For 8 crystals of space group F-43m, the table reports density, minimum optical phonon frequency, maximum zone-centre phonon frequency without LO shift and band gap as obtained from calculations with LDA. These calculations were carried out in Quantum ESPRESSO 7.5.

| crystal | density (g/cm³) | min. optical phonon at Γ (cm⁻¹) | max. phonon at Γ, no LO shift (cm⁻¹) | band gap (eV) |
|---|---|---|---|---|
| ZrSiO4 | 2.212 | 48 | 1068.0 | 4.821 |
| HfSiO4 | 3.309 | 48 | 1088.8 | 4.717 |
| BaNaZrTaO6 | 6.677 | −78 | 899.6 | 2.722 |
| TiAlCuIr | 10.241 | 111 | 310.7 | 0.000 |
| TiAlAgIr | 10.652 | 89 | 281.6 | 0.000 |
| TiAlIrRu | 11.363 | 219 | 333.9 | 0.000 |
| ZrMnIrGe | 11.976 | 171 | 227.6 | 0.296 |
| HfMnIrGe | 14.672 | 174 | 231.1 | 0.172 |

The data show a tendency for the minimum optical phonon frequency and the band gap to move in opposite directions. A crystal with a higher minimum optical phonon frequency mostly has a smaller band gap. The trend does not hold for ZrMnIrGe relative to TiAlAgIr. The minimum optical phonon frequency is higher for ZrMnIrGe (171 cm⁻¹) than for TiAlAgIr (89 cm⁻¹). The band gap of ZrMnIrGe (0.296 eV) is nonetheless larger than that of TiAlAgIr (0.000 eV).

HfMnIrGe likewise breaks the pattern relative to TiAlCuIr. It has the higher minimum optical phonon frequency of the two, 174 cm⁻¹ compared with 111 cm⁻¹. Its band gap is nonetheless larger, 0.172 eV compared with 0.000 eV. Crystals that contain oxygen number 3 in this table. Their mean band gap is 4.087 eV, compared with 0.094 eV for the others.

LDA tends to underestimate band gaps relative to measurement. Where a frequency in the table is negative, it should be read as imaginary. The structure is then not stable in this form.